Using VASP 6.6.1 at the PBEsol level, we have calculated the distance to the site's neighbours and change in volume per atom of 7 point defects in crystals that contain hafnium, and the table below sets them side by side.

```
crystal   crystal structure                      defect  mean distance to neighbours (Å)  change in volume (%)
Zr3HfN4                Cmmm                     12.5% P                            2.453                 6.718
ZrHf3N4              P4/mmm   C-doped, cell of 32 atoms                            2.243                 0.520
HfTi2N3               P-3m1                    16.7% Zr                            2.232                 0.239
Hf2TiN3              I4/mmm  Nb-doped, cell of 30 atoms                            2.229                −0.536
HfMoN2                P-6m2   W-doped, cell of 36 atoms                            2.171                −0.693
HfTiW2O8               Cmm2                     6.25% H                            2.006                −0.533
HfTi2VO8                 Pm  Fe-doped, cell of 24 atoms                            1.967                −0.916
```

In most cases, a crystal with a larger change in volume per atom also has a larger distance to the site's neighbours, though this should be read as a tendency rather than a strict rule. HfTiW2O8 with 6.25% H is one case that doesn't fit. Its change in volume per atom of −0.533 % is larger than the −0.536 % of Nb-doped Hf2TiN3. Its distance to the site's neighbours of 2.006 Å is smaller than the 2.229 Å of Nb-doped Hf2TiN3. For the 4 crystals that contain titanium, the mean distance to the site's neighbours is 2.109 Å, and for all the others it is 2.289 Å.